Using VASP with r2SCAN, band gaps were calculated for 17 crystals of space group C2/c. The table gives the results. Relaxation of the structures was done separately, with PBE, before the runs listed here. Mean atomic mass follows from the chemical formula alone and is given for comparison.

| crystal | mean atomic mass (u) | band gap (eV) |
|---|---|---|
| CuSbS2 | 62.36 | 1.19 |
| AlTlH4 | 39.23 | 1.52 |
| Hf2TiN3 | 74.48 | 0.00 |
| CsBiO2 | 93.47 | 2.68 |
| Co4B3 | 38.31 | 0.00 |
| MgH2SeO5 | 20.59 | 4.05 |
| LiAuS2 | 67.01 | 0.52 |
| CO2 | 14.67 | 7.61 |
| ZnGeO3 | 37.20 | 2.74 |
| Li2TaNbO6 | 38.37 | 4.23 |
| Li2ZrO3 | 25.52 | 4.44 |
| KBiO2 | 70.02 | 2.21 |
| Nb2O5 | 37.97 | 2.93 |
| Ru2Mo | 99.36 | 0.00 |
| GaAuO3 | 62.94 | 1.55 |
| NaInSi2O6 | 29.00 | 4.15 |
| RbBiO2 | 81.61 | 2.48 |

Sorting by mean atomic mass puts the crystals roughly, but not strictly, in order of falling band gap. CsBiO2 and Co4B3 go against this: CsBiO2 has the higher mean atomic mass (93.47 u against 38.31 u), yet its band gap is larger, 2.68 eV against 0.00 eV. Down one group of the periodic table the band gap goes up step by step: KBiO2 2.21 eV, RbBiO2 2.48 eV, CsBiO2 2.68 eV.